The table lists 14 arsenic-doped crystals with their substitution energy and maximum gap near the Fermi level. All values were calculated with PBE in GPAW 26.7.0.

```
crystal     crystal structure                                                                defect  substitution energy (eV)  max. gap near the Fermi level (eV)
C                     diamond                                            As-doped, cell of 54 atoms                      10.1                                3.75
KLiTe                  P4/nmm     As-doped, −1% biaxial strain in the (001) plane, cell of 24 atoms                       2.4                                2.01
CdS                     I-4m2   As-doped, −0.5% biaxial strain in the (001) plane, cell of 32 atoms                       2.3                                0.73
TaCu3S4                 P-43m                                            As-doped, cell of 32 atoms                       1.9                                1.70
MgPbSeS                   R3m                                            As-doped, cell of 28 atoms                       1.9                                0.66
Ge3C5                   P-43m                                            As-doped, cell of 64 atoms                       1.8                                1.04
Zn5HgSe3S3               P3m1                                            As-doped, cell of 36 atoms                       1.6                                0.48
ZnCd3Te4                P-43m                                            As-doped, cell of 32 atoms                       1.3                                0.66
Zn5Te3Se2               I-4m2                                            As-doped, cell of 30 atoms                       1.3                                0.88
GeBi2Te4                    –                                     As-doped, sheet, cell of 28 atoms                       0.7                                0.59
Ge2SnTe2Se               P3m1                                            As-doped, cell of 24 atoms                       0.5                                0.36
Si3Ge                    P3m1  As-doped, −1.5% biaxial strain in the (0001) plane, cell of 36 atoms                       0.5                                0.24
VCoSi            half-Heusler                                            As-doped, cell of 24 atoms                       0.5                                0.64
AlIn5P6                    Pm                                            As-doped, cell of 24 atoms                       0.1                                0.63
```

In most cases, a crystal with a higher substitution energy also has a larger maximum gap near the Fermi level. This is a tendency, not a law. As-doped VCoSi and As-doped Zn5HgSe3S3 are a counterexample. With 1.6 eV against 0.5 eV, As-doped Zn5HgSe3S3 has the higher substitution energy. But its maximum gap near the Fermi level is smaller: 0.48 eV, against 0.64 eV for As-doped VCoSi. Of all crystals here, As-doped C has the highest substitution energy. Its value is 10.1 eV. The lowest substitution energy belongs to As-doped AlIn5P6, with 0.1 eV. We treat the defects as neutral. Atoms are exchanged with the pure elements in the energies given.